The table lists the density and volume per atom of 7 crystals of space group I4/mmm that contain silicon, which I calculated with r2SCAN in VASP 6.6.1. Only the mean atomic mass is not a calculated quantity here, since it follows from the formula.

```
crystal   density (g/cm³)  mean atomic mass (u)  volume per atom (Å³)
WSi2                  9.9                 80.00                 13.43
YOs2Si2              10.4                105.11                 16.72
Ir2SiB2              12.6                 86.83                 11.48
MoSi2                 6.3                 50.71                 13.37
Pt2SiAs2             10.0                113.62                 18.84
SiO2                  1.9                 20.03                 17.42
TaSi2                 9.0                 79.04                 14.52
```

The density ranges from 1.9 g/cm³ for SiO2 to 12.6 g/cm³ for Ir2SiB2. Most crystals with a higher density also have a higher mean atomic mass. Compared with Pt2SiAs2, Ir2SiB2 has a higher density (12.6 g/cm³ against 10.0 g/cm³) and still a mean atomic mass that is lower (86.83 u against 113.62 u). The lower density of Pt2SiAs2 comes from the room its atoms occupy. Its volume per atom is 18.84 Å³, compared with 11.48 Å³ for Ir2SiB2, and this outweighs its heavier atoms.